Change in volume per atom, distance to the site's neighbours and maximum gap near the Fermi level across point defects in crystals that contain silicon, calculated values

Below are the change in volume per atom, distance to the site's neighbours and maximum gap near the Fermi level for 15 point defects in crystals that contain silicon. All values come from r2SCAN calculations that I ran in VASP 6.6.1.

| crystal | crystal structure | defect | change in volume (%) | mean distance to neighbours (Å) | max. gap near the Fermi level (eV) |
|---|---|---|---|---|---|
| SiN2 | Pa-3 | Al-doped, cell of 24 atoms | 1.86 | 1.97 | 5.54 |
| KAlSiO4 | P6_3 | 12.5% N | 2.26 | 1.76 | 3.85 |
| MgSiO3 | R3c | F-doped, cell of 40 atoms | 3.85 | 2.05 | 3.77 |
| SiO2 | P3_221 | 11.1% Sb | 7.18 | 1.96 | 3.24 |
| Si2Ge3SnN8 | Pm | Al-doped, cell of 28 atoms | 0.60 | 1.82 | 2.56 |
| SiGeO4 | Cmmm | 12.5% N, −1% biaxial strain in the (001) plane | 0.93 | 1.86 | 1.78 |
| Ge2SiN4 | spinel | In-doped, cell of 28 atoms | 3.14 | 2.15 | 1.52 |
| Si4SnC5 | P3m1 | B-doped, cell of 40 atoms | −1.68 | 1.81 | 1.47 |
| Si5SnC6 | Cm | Ga-doped, cell of 24 atoms | 1.63 | 2.00 | 1.33 |
| Si3Ge3N8 | Imm2 | S-doped, cell of 28 atoms | 5.06 | 2.24 | 1.30 |
| SiC | P6_3mc | 12.5% Ga | 2.38 | 2.00 | 0.78 |
| Si3Ge2 | C2/m | Ga-doped, cell of 30 atoms | 0.01 | 2.40 | 0.60 |
| SiGe3 | Cm | Al-doped, cell of 24 atoms | 0.67 | 2.44 | 0.44 |
| Si3Ge | P3m1 | Ga-doped, cell of 36 atoms | 0.03 | 2.39 | 0.34 |
| Si3Sn | P2/m | 4.17% P | −0.51 | 2.47 | 0.29 |

I see a tendency for the maximum gap near the Fermi level to run against the distance to the site's neighbours: where the distance to the site's neighbours is larger, the maximum gap near the Fermi level is mostly smaller. I find that F-doped MgSiO3 and B-doped Si4SnC5 break the tendency. F-doped MgSiO3 has the larger distance to the site's neighbours (2.05 Å to 1.81 Å), while its maximum gap near the Fermi level, 3.77 eV, is larger than that of B-doped Si4SnC5, 1.47 eV. Al-doped SiN2 and Al-doped Si2Ge3SnN8 are a second exception: Al-doped SiN2 has the larger distance to the site's neighbours (1.97 Å against 1.82 Å), yet its maximum gap near the Fermi level of 5.54 eV is larger than the 2.56 eV of Al-doped Si2Ge3SnN8. Of all entries, Al-doped SiN2 shows the largest maximum gap near the Fermi level (5.54 eV), while Si3Sn with 4.17% P shows the smallest maximum gap near the Fermi level (0.29 eV).